# Computed volume per atom, minimum optical phonon frequency and minimum direct gap of crystals of space group F-43m

This page collects 7 crystals of space group F-43m together with their volume per atom, minimum optical phonon frequency and minimum direct gap, which we calculated with PBEsol using Quantum ESPRESSO. While the other values are calculated, the mean atomic mass is read off from the composition given by the formula.

```
crystal    volume per atom (Å³)  mean atomic mass (u)  min. optical phonon at Γ (cm⁻¹)  minimum direct gap (eV)
HgSO4                      24.9                 49.44                             -150                      1.9
BaTeO4                     20.9                 54.82                             -200                      2.1
CaSeO4                     16.8                 30.51                             -249                      2.7
ZrAl2Ru                    15.7                 61.56                              160                      0.3
MgTiGaIr                   14.7                 83.53                              156                      1.2
KSrZrNbO6                  13.4                 40.68                             -117                      2.4
HfSi5N8                     9.2                 30.78                              194                      3.4
```

- The volume per atom ranges from 9.2 Å³ for HfSi5N8 up to 24.9 Å³ for HgSO4.
- The volume per atom and the minimum optical phonon frequency broadly move in opposite directions here, with a larger volume per atom typically paired with a lower minimum optical phonon frequency.
- One exception to this is HgSO4, which has a larger volume per atom than CaSeO4 (24.9 Å³ against 16.8 Å³), yet its minimum optical phonon frequency of -150 cm⁻¹ is higher than the -249 cm⁻¹ of CaSeO4.
- Averaged over the 4 crystals that contain oxygen, the volume per atom is 19.0 Å³, compared with 13.2 Å³ for the rest.

Where the table gives a negative phonon frequency, the value is really imaginary, and this tells us that the structure as written is not stable.